Distance to the site's neighbours and change in volume per atom across a set of point defects in crystals that contain nickel

We start from 14 point defects in crystals that contain nickel. For each of them the table gives the distance to the site's neighbours and change in volume per atom, calculated at the PBEsol level with Quantum ESPRESSO 7.5.

| crystal | crystal structure | defect | mean distance to neighbours (Å) | change in volume (%) |
|---|---|---|---|---|
| Hf5Co4Ni | P4/mmm | 20% Sc | 2.713 | -0.860 |
| ZrNiSn | half-Heusler | 12.5% Cu | 2.664 | 0.507 |
| CoNiPt | P4/nmm | 25% Pd | 2.618 | -0.413 |
| NiCu9Pt2 | P4/mmm | 11.1% Au | 2.602 | 4.088 |
| Al3Ni5 | Cmmm | 20% Cu, −2% biaxial strain in the (001) plane | 2.559 | 1.306 |
| NiS | R3m | 16.7% Cl | 2.558 | 3.882 |
| Al4CoNi3 | R-3m | Cu-doped, cell of 32 atoms | 2.510 | 0.783 |
| NiRhAs | P4/nmm | 25% Zn | 2.486 | -0.716 |
| Ni | fcc | 6.25% Mn | 2.466 | 0.964 |
| CoNi3B2 | Fmm2 | 25% Fe | 2.442 | 0.247 |
| NiCu | CsCl type | 25% Ge | 2.429 | 2.146 |
| Ni3Pb2S2 | R-3m | Zn-doped, cell of 28 atoms | 2.248 | 1.906 |
| BaNi2As2 | I4/mmm | 25% P | 2.202 | -1.622 |
| AlNiF5 | Immm | Ge-doped, cell of 28 atoms | 1.800 | 3.509 |

Knowing the change in volume per atom of a crystal here tells us little about its distance to the site's neighbours. If we take only the 4 crystals that contain cobalt, we find a mean change in volume per atom of -0.061 %, compared with 1.597 % for all others. Of the crystals in the table, NiCu9Pt2 with 11.1% Au has the largest change in volume per atom, 4.088 %, and BaNi2As2 with 25% P has the smallest, -1.622 %.